Calculations with PBEsol, carried out in the unnamed plane-wave code, yielded the band gap, maximum zone-centre phonon frequency without LO shift and minimum optical phonon frequency of the 8 crystals that contain silver shown in the table.

| crystal | band gap (eV) | max. phonon at Γ, no LO shift (cm⁻¹) | min. optical phonon at Γ (cm⁻¹) |
|---|---|---|---|
| AgAuSe (P6_3/mmc) | 0.0 | 94 | -44 |
| AgSb (WC type) | 0.0 | 129 | 55 |
| GaAgHg2Te4 (I-42m) | 0.0 | 192 | 25 |
| AlCd2AgSe4 (I-42m) | 0.7 | 341 | 33 |
| LaAg2BiSe2O2 (P4mm) | 0.5 | 413 | 37 |
| AlAgS2 (P6_3/mmc) | 1.5 | 490 | 18 |
| BaAg2O2 (I4_1/amd) | 1.9 | 526 | 32 |
| La2Ag2Si3O10 (I4/mmm) | 1.0 | 985 | 26 |

A general tendency is observed for the band gap and the maximum zone-centre phonon frequency without LO shift to rise together. The tendency is not followed by AlCd2AgSe4 and LaAg2BiSe2O2. Although the band gap of AlCd2AgSe4 is larger (0.7 eV against 0.5 eV), its maximum zone-centre phonon frequency without LO shift is lower than that of LaAg2BiSe2O2 (341 cm⁻¹ against 413 cm⁻¹).

By convention, imaginary phonon frequencies are given as negative numbers in the table. A structure with such frequencies is not stable in the form considered.